Computed volume per atom and lattice parameter c of crystals of space group P6_222 that contain oxygen

The table below lists the volume per atom and lattice parameter c of 6 crystals of space group P6_222 that contain oxygen, calculated with PBE in CP2K.

```
crystal  volume per atom (Å³)  c (Å)
GeO2                    16.82   5.94
SnO2                    23.26   6.64
TiO2                    20.20   6.33
HfO2                    24.47   6.75
CO2                      8.30   4.67
SiO2                    13.98   5.59
```

At 24.47 Å³, the volume per atom of HfO2 is the largest listed, whereas that of CO2, at 8.30 Å³, is the smallest. Without exception, the ranking by lattice parameter c matches the ranking by volume per atom.